# Crystals of space group Pm-3m that contain carbon compared by density, lattice parameter a and density of states near the Fermi level

The 6 crystals of space group Pm-3m that contain carbon in this table are compared by density, lattice parameter a and density of states near the Fermi level. The calculations used WC and were run in Quantum ESPRESSO 7.5. The mean atomic mass is obtained from the formula alone and is not an outcome of the calculations.

| crystal | density (g/cm³) | mean atomic mass (u) | a (Å) | DOS within 0.2 eV of the Fermi level (states/eV per atom) |
|---|---|---|---|---|
| Ti3AlC | 4.26 | 36.52 | 4.14 | 0.6 |
| Ti3TaC4 | 7.55 | 46.57 | 4.34 | 0.2 |
| TaNb3C4 | 9.51 | 63.46 | 4.46 | 0.4 |
| Sc3PbC | 6.41 | 70.82 | 4.51 | 0.5 |
| Hf3TaC4 | 13.30 | 95.56 | 4.57 | 0.2 |
| Zr3TaC4 | 8.49 | 62.83 | 4.62 | 0.2 |

- Sorted by lattice parameter a, the crystals fall roughly into the same order by mean atomic mass. A larger lattice parameter a usually comes with a higher mean atomic mass.
- Zr3TaC4 and Sc3PbC run against this tendency. Although the lattice parameter a of Zr3TaC4 is larger, 4.62 Å as against 4.51 Å, its mean atomic mass (62.83 u) is lower than that of Sc3PbC (70.82 u).
- No crystal in the table exceeds the lattice parameter a of Zr3TaC4, which is 4.62 Å, and none falls below that of Ti3AlC, which is 4.14 Å.
- The series Ti3TaC4 4.34 Å, Zr3TaC4 4.62 Å, Hf3TaC4 4.57 Å, in which only one element changes down a group of the periodic table, shows no steady trend in lattice parameter a.